**Table of band gaps for crystals that contain selenium**

This table gives 6 crystals that contain selenium with their band gaps, calculated in the unnamed plane-wave code with HSEsol. Before these runs, each structure was relaxed with r2SCAN+D3(BJ). Mean atomic mass is not a calculated result. It follows from the formula.

| crystal | band gap (eV) | mean atomic mass (u) |
|---|---|---|
| Mo3TeSeS4 (Cm) | 1.298 | 69.18 |
| ZrSeS (C2/m) | 1.241 | 67.42 |
| GaIn3Se3S (P3m1) | 1.227 | 85.39 |
| HfTeSe (C2/m) | 0.291 | 128.35 |
| Zr2Se3S (Cm) | 1.035 | 75.24 |
| TaSe5 (Cmcm) | 0.000 | 95.97 |

- Band gap spans from 0.000 eV for TaSe5 to 1.298 eV for Mo3TeSeS4.
- A higher mean atomic mass generally goes with a smaller band gap here, though not in every case.
- Mo3TeSeS4 and ZrSeS go against this: Mo3TeSeS4 has the higher mean atomic mass (69.18 u against 67.42 u) but the larger band gap (1.298 eV against 1.241 eV).